For 6 films with (11-20) faces, the mean nearest-neighbour distance, ionisation energy, surface energy and band gap listed here come from calculations with PBEsol, carried out in VASP.

```
crystal            crystal structure    film  mean nearest-neighbour distance (Å)  ionisation energy (eV)  surface energy (J/m²)  band gap (eV)
HfSiC2(11-20)                   P3m1   8.2 Å                                1.944                    3.70                    1.6            0.5
AlIn2SbAs2(11-20)               P3m1   8.7 Å                                2.572                    4.94                    0.5            0.9
GaInBP3(11-20)                  P3m1   3.7 Å                                2.116                    5.52                    0.4            1.6
BaS(11-20)                 NiAs type  10.9 Å                                3.052                    3.98                    0.7            1.7
LaGaO3(11-20)                   R-3c   5.5 Å                                1.999                    5.97                    1.0            3.0
MgSiO3(11-20)                    R3c   4.8 Å                                1.779                    6.29                    1.3            3.3
```

In most cases, the crystals with the larger band gap are also the ones with the higher ionisation energy. Not every crystal follows suit. Although BaS(11-20) exceeds AlIn2SbAs2(11-20) in band gap, with 1.7 eV against 0.9 eV, its ionisation energy of 3.98 eV is lower than that of AlIn2SbAs2(11-20), which is 4.94 eV.